Films that contain tin: band gap, ionisation energy and electron affinity

For 17 films that contain tin, I computed the band gap, ionisation energy and electron affinity with the unnamed plane-wave code at the PBE level, and the results are collected in the following table.

| crystal | crystal structure | film | band gap (eV) | ionisation energy (eV) | electron affinity (eV) |
|---|---|---|---|---|---|
| Si2GeSnC2(11-20) | P3m1 | 7.1 Å | 0.1 | 4.35 | 4.198 |
| ZnSnN2(100) | Pca2_1 | 8.9 Å | 0.2 | 5.00 | 4.841 |
| SnPb4Te2S3(010) | I4mm | 12.5 Å | 0.5 | 3.97 | 3.481 |
| GeSnTeSe(11-20) | R3m | 19.1 Å | 0.5 | 4.64 | 4.120 |
| SnPbTeS(11-20) | R3m | 11.0 Å | 0.5 | 4.44 | 3.916 |
| GeSn(010) | P2_1/m | 8.8 Å, H-capped | 0.5 | 4.52 | 3.975 |
| SnPbSe2(11-20) | R-3m | 17.3 Å | 0.6 | 4.50 | 3.921 |
| Si3Ge4SnPbC(010) | Cm | 3.9 Å | 0.6 | 4.86 | 4.272 |
| Si3Sn(11-20) | R3m | 12.2 Å, H-capped | 0.9 | 4.54 | 3.641 |
| Sn2SeS(11-20) | R-3m | 8.4 Å | 0.9 | 4.62 | 3.671 |
| Sn3N4(0001) | P6_3/m | 3.5 Å | 1.1 | 6.06 | 4.907 |
| GeSnO4(001) | P2_1/c | 5.1 Å | 1.2 | 7.37 | 6.208 |
| Mg2Zn3SnSe3S3(10-10) | P31m | 18.1 Å | 1.3 | 4.82 | 3.499 |
| Mg2SnO4(100) | Pbam | 7.8 Å | 1.7 | 6.54 | 4.808 |
| SnSiO4(100) | P-42_1m | 11.3 Å | 1.9 | 7.41 | 5.499 |
| Si2GeSn(11-20) | R3m | 4.1 Å, H-capped | 2.0 | 5.03 | 2.998 |
| Mg2TiSnO6(0001) | – | 9 Å, Sn at the surface | 2.1 | 5.69 | 3.633 |

Where one crystal has a larger band gap than another, its ionisation energy is in most cases higher too. Compared with ZnSnN2(100), SnPbSe2(11-20) has a larger band gap, 0.6 eV against 0.2 eV. Its ionisation energy, however, is lower: 4.50 eV for SnPbSe2(11-20) and 5.00 eV for ZnSnN2(100). SnSiO4(100) has the highest ionisation energy in the table, at 7.41 eV, while SnPb4Te2S3(010) has the lowest, at 3.97 eV. Of the crystals in the table, 4 contain oxygen. Their mean ionisation energy is 6.75 eV, compared with 4.72 eV for the remaining ones.